The table below lists the minimum direct gap, density and effective electron mass of 13 crystals that contain scandium, all calculated with PBE+D3(BJ) in the unnamed code.

```
crystal            minimum direct gap (eV)  density (g/cm³)  electron mass (mₑ)
Sc3BiTe5Se (Cm)                      0.461            6.206                0.31
Sc2Bi2Te3Se3 (Cm)                    0.407            6.563                0.43
ScBiTe2Se (R3m)                      0.594            6.787                0.63
ScInSe3 (P3m1)                       1.224            4.826                0.66
ScAuF4 (Cmmm)                        1.004            5.267                0.75
Sc2TeSeS (R3m)                       1.324            4.460                0.76
Sc2H3Br3 (R32)                       2.090            4.340                0.85
ScSbTe2S (R3m)                       1.085            5.531                0.97
ScNbS4 (I-4)                         1.983            2.853                1.52
ScSbTe3 (P3m1)                       0.918            5.356                1.56
ScVCl8 (P2)                          0.625            2.531                2.72
Sc2Br3F3 (R3)                        3.166            3.470                2.94
Sc2PBrCl2 (P2/m)                     1.464            2.755                2.99
```

- There is a rough inverse trend. A higher density usually comes with a smaller effective electron mass.
- Compare ScSbTe2S and ScInSe3: ScSbTe2S has a density of 5.531 g/cm³ and ScInSe3 one of 4.826 g/cm³, so ScSbTe2S has the higher density. Its effective electron mass is larger, though: 0.97 mₑ for ScSbTe2S, 0.66 mₑ for ScInSe3.
- ScSbTe3 and Sc2TeSeS are another exception: ScSbTe3 has the higher density (5.356 g/cm³ against 4.460 g/cm³), yet its effective electron mass is larger (1.56 mₑ against 0.76 mₑ).